Table of density of states near the Fermi level, mean nearest-neighbour distance and surface energy, films that contain rhenium

Below are 8 films that contain rhenium with their density of states near the Fermi level, mean nearest-neighbour distance and surface energy. Each value was computed in Quantum ESPRESSO at the PBE level.

| crystal | crystal structure | film | DOS within 0.2 eV of the Fermi level (states/eV per atom) | mean nearest-neighbour distance (Å) | surface energy (J/m²) |
|---|---|---|---|---|---|
| ReWB(110) | Fmmm | 6.1 Å | 0.84 | 2.28 | 3.206 |
| Ni4ReMo(100) | C2/m | 15.3 Å | 0.91 | 2.52 | 2.495 |
| NbReSi4(100) | C2/m | 11.9 Å | 0.48 | 2.53 | 1.926 |
| RhRe(110) | P4/mmm | 9.5 Å | 1.25 | 2.62 | 3.097 |
| RuRe(10-10) | P-3m1 | 9.5 Å | 0.90 | 2.64 | 2.903 |
| ZrRe2(10-10) | P6_3/mmc | 4.6 Å | 1.71 | 2.65 | 2.899 |
| ReW4(100) | C2/m | 19.4 Å | 0.77 | 2.66 | 3.503 |
| Ta2RuRe(110) | Heusler | 6.8 Å | 0.80 | 2.70 | 2.636 |

The surface energy spans from 1.926 J/m² for NbReSi4(100) to 3.503 J/m² for ReW4(100). In this set, the surface energy does not follow the mean nearest-neighbour distance.